Band gap and density for a set of crystals that contain aluminium

The entries in the table are the band gap and density of 9 crystals that contain aluminium, computed with r2SCAN in GPAW.

| crystal | band gap (eV) | density (g/cm³) |
|---|---|---|
| Hf2AlC (Imm2) | 0.0 | 10.540 |
| Al2CuAgTe4 (Ama2) | 0.0 | 5.225 |
| Al5Ni2Cu2Ir (Cm) | 0.0 | 6.927 |
| Al3Cu (Cu3Au type) | 0.0 | 4.070 |
| SrZrAl2O6 (I-42m) | 3.3 | 5.356 |
| Al3Ga2Sb4As (Cm) | 0.9 | 4.672 |
| Zr2AlC (P6_3/mmc) | 0.0 | 5.300 |
| AlInSbAs (Pmm2) | 0.6 | 4.912 |
| MgAl2 (Cmcm) | 0.0 | 2.422 |

The density ranges from 2.422 g/cm³ for MgAl2 to 10.540 g/cm³ for Hf2AlC. Knowing the density of a crystal in this table tells us little about its band gap. With 5.356 g/cm³ and 5.300 g/cm³, SrZrAl2O6 and Zr2AlC are close in density, yet their band gap is 3.3 eV and 0.0 eV respectively.